Below are the volume per atom, formation energy and band gap for 10 crystals of space group I-4, calculated with HSE06 as implemented in the unnamed plane-wave code. The mean atomic mass given in the table is derived from the formula alone.

```
crystal,volume per atom (Å³),formation energy (eV/atom),band gap (eV),mean atomic mass (u)
Li2GaInS4,21.40,-1.1196,3.690,41
Lu2VBiO8,12.14,-2.5009,3.505,61
LiAl2AgSe4,24.00,-1.0063,3.123,61
LiGa2AgSe4,24.28,-0.8144,2.302,71
MgCuAgSiSe4,23.73,-0.6521,1.849,67
Ga4SiGeS2,22.00,-0.3416,1.831,55
NaGa2AgTe4,32.62,-0.5382,1.616,98
ZnCu2GeSe4,22.14,-0.4977,1.151,73
CuAgHgSiTe4,29.85,-0.2192,0.708,114
MgCdPb2P4,26.59,-0.0683,0.660,84
```

As a rough rule in this table, the mean atomic mass is higher for crystals whose volume per atom is larger, although not every pair follows it. This does not hold for LiAl2AgSe4 and ZnCu2GeSe4: the volume per atom of LiAl2AgSe4 is larger (24.00 Å³ compared with 22.14 Å³), but its mean atomic mass is lower, 61 u against 73 u.